**Films with (10-10) faces: surface energy and mean nearest-neighbour distance**

The following table contains calculated values of surface energy and mean nearest-neighbour distance for 9 films with (10-10) faces. The calculations were carried out in UPET with PET-MAD-S 1.6.

| crystal | crystal structure | film | surface energy (J/m²) | mean nearest-neighbour distance (Å) |
|---|---|---|---|---|
| LiMg2(10-10) | R32 | 9.5 Å | 0.735 | 3.0447 |
| PbSnS2(10-10) | R-3m | 7.1 Å | 0.259 | 2.6688 |
| MgSe(10-10) | wurtzite | 14.6 Å | 0.495 | 2.5332 |
| Pd2As(10-10) | P-62m | 17.3 Å | 0.965 | 2.4987 |
| AlAs(10-10) | wurtzite | 10.4 Å | 0.753 | 2.4144 |
| Ga3As2P(10-10) | P6_3mc | 6.8 Å | 0.619 | 2.3633 |
| AlP(10-10) | wurtzite | 16.8 Å | 0.896 | 2.3386 |
| Sc2VN3(10-10) | P-3m1 | 8.0 Å | 2.689 | 2.0296 |
| Nb2N3(10-10) | P-3m1 | 7.8 Å | 2.463 | 1.8079 |

As a rule, crystals with a higher surface energy are seen to have a smaller mean nearest-neighbour distance, although there are exceptions. The trend does not hold everywhere. Compared with MgSe(10-10), LiMg2(10-10) has a higher surface energy (0.735 J/m² against 0.495 J/m²), but its mean nearest-neighbour distance is larger (3.0447 Å against 2.5332 Å).